**Films that contain sulfur: surface energy and mean nearest-neighbour distance**

Calculated with PET-MAD-S 1.6 in UPET, the surface energy and mean nearest-neighbour distance of 9 films that contain sulfur are collected in the table below.

| crystal | crystal structure | film | surface energy (J/m²) | mean nearest-neighbour distance (Å) |
|---|---|---|---|---|
| Ba2ZrS4(100) | I4/mmm | 4.9 Å | 0.4 | 2.649 |
| Cd5Se2S3(010) | Cm | 8.5 Å | 0.4 | 2.511 |
| BeAg2SnS4(100) | I-4 | 8.4 Å | 0.8 | 2.213 |
| Hg2SeS(110) | Pmc2_1 | 7.4 Å | 0.2 | 2.525 |
| Ga2TeS2(100) | I4_1md | 7.2 Å | 0.5 | 2.383 |
| PtS(101) | P4_2/mmc | 12.2 Å | 1.1 | 2.292 |
| CdS(110) | zinc blende | 6.2 Å | 0.5 | 2.483 |
| GeSnTeS(11-20) | R3m | 4.2 Å | 0.2 | 2.588 |
| Ga2CS(11-20) | R3m | 5.3 Å | 1.2 | 2.015 |

Where the surface energy is higher, the mean nearest-neighbour distance is usually smaller. The tendency does not hold for Ba2ZrS4(100) and Hg2SeS(110). Of the two, Ba2ZrS4(100) has the higher surface energy (0.4 J/m² against 0.2 J/m²), while its mean nearest-neighbour distance is larger: 2.649 Å against 2.525 Å. At 2.649 Å, the mean nearest-neighbour distance of Ba2ZrS4(100) is the largest in the set. That of Ga2CS(11-20), 2.015 Å, is the smallest.